Lattice parameter a, density and Poisson's ratio for a set of crystals of space group Pa-3

The table below lists the lattice parameter a, density and Poisson's ratio of 6 crystals of space group Pa-3, all calculated with GFN1-xTB in tblite 0.8.0.

```
crystal  a (Å)  density (g/cm³)  Poisson's ratio
TiS2     5.831             3.75           0.2246
GaAs     7.071             5.44           0.2485
AlAs     6.769             4.36           0.2748
ZrSe2    6.546             5.90           0.2900
RuO2     4.885             7.58           0.3108
WSe2     6.138             9.82           0.4100
```

Broadly speaking, where the Poisson's ratio is higher, the density is higher as well. Compare AlAs with GaAs. Although AlAs has the higher Poisson's ratio of the two (0.2748 and 0.2485), its density of 4.36 g/cm³ is lower than the 5.44 g/cm³ of GaAs.